# Films with (11-20) faces: calculated work function and density of states near the Fermi level

In this example we computed the work function and density of states near the Fermi level of 6 films with (11-20) faces. Every calculation used SCAN and was run in GPAW. All structures had been relaxed with PBE before we ran the calculations described here.

| crystal | crystal structure | film | work function (eV) | DOS within 0.2 eV of the Fermi level (states/eV per atom) |
|---|---|---|---|---|
| Ta5Mo2N7(11-20) | – | 10 Å, Mo at the surface | 4.573 | 0.45 |
| AuSbTe2(11-20) | R3m | 8.3 Å | 5.200 | 0.55 |
| TaN(11-20) | – | 10 Å, Ta at the surface | 4.620 | 0.40 |
| Al(11-20) | hcp | 9.9 Å | 4.150 | 0.47 |
| WN(11-20) | WC type | 8.6 Å | 4.587 | 0.50 |
| YAuGe(11-20) | P6_3mc | 6.7 Å | 4.297 | 0.56 |

Sorting the crystals by density of states near the Fermi level did not put the work function in any clear order. Of all the crystals, AuSbTe2(11-20) had the largest work function (5.200 eV), while Al(11-20) had the smallest (4.150 eV).